Calculated values for crystals of four elements, minimum direct gaps

This memo covers 6 crystals of four elements. Their minimum direct gaps come from r2SCAN-L calculations run in VASP 6.6.1 and are given in the table that follows. Structural relaxation was done separately, with r2SCAN, ahead of the calculations reported here. The mean atomic mass is listed for reference only. It is taken from the formula and was not calculated.

```
crystal     structure  minimum direct gap (eV)  mean atomic mass (u)
Sc2AlGaN4         I-4                      3.1                    30
MgGaInO4          R3m                      2.5                    39
Mg4PbSe2S3       I4mm                      1.3                    56
Mg2Ge2Sb3P         C2                      0.8                    74
BeAg2SnSe4        I-4                      0.7                    82
CaCu2GeTe4      I-42m                      0.8                    94
```

In most rows, a larger minimum direct gap is paired with a lower mean atomic mass. Treat this as a tendency, not a rule. When CaCu2GeTe4 and BeAg2SnSe4 are compared, the tendency is reversed: CaCu2GeTe4 has the larger minimum direct gap, 0.8 eV against 0.7 eV, yet its mean atomic mass is higher, 94 u against 82 u. The largest minimum direct gap in the table belongs to Sc2AlGaN4, and the smallest minimum direct gap belongs to BeAg2SnSe4.